## Crystals of space group Pm-3n: volume per atom and density

We calculated the volume per atom and density of 13 crystals of space group Pm-3n. The method was PBEsol, and the program was the unnamed code. The mean atomic mass in the table comes from the formula alone. No calculation was needed for it.

| crystal | volume per atom (Å³) | mean atomic mass (u) | density (g/cm³) |
|---|---|---|---|
| BN | 7.19 | 12.41 | 2.86 |
| AlN | 12.72 | 20.49 | 2.68 |
| V3Au | 13.90 | 87.45 | 10.45 |
| GaN | 13.96 | 41.87 | 4.98 |
| Rh | 14.00 | 102.91 | 12.21 |
| Mo | 15.56 | 95.95 | 10.24 |
| Al | 16.60 | 26.98 | 2.70 |
| Nb3Al | 17.01 | 76.43 | 7.46 |
| Ga | 18.16 | 69.72 | 6.38 |
| Ta | 18.19 | 180.95 | 16.52 |
| Hf | 21.42 | 178.49 | 13.84 |
| Tl | 29.05 | 204.38 | 11.68 |
| Bi | 30.81 | 208.98 | 11.26 |

The volume per atom generally increases with the mean atomic mass. This holds for most, though not necessarily all, of the crystals. An example against the trend is V3Au. Its mean atomic mass of 87.45 u exceeds the 26.98 u of Al. Its volume per atom of 13.90 Å³ is nonetheless smaller than that of Al, which is 16.60 Å³.

The tendency also fails for Rh compared with Ga. The mean atomic mass is 102.91 u for Rh and 69.72 u for Ga, so Rh has the higher mean atomic mass. The volume per atom is 14.00 Å³ for Rh and 18.16 Å³ for Ga, so that of Rh is smaller. Splitting the table helps here. The 3 crystals that contain nitrogen average 11.29 Å³ in volume per atom, and the rest average 19.47 Å³.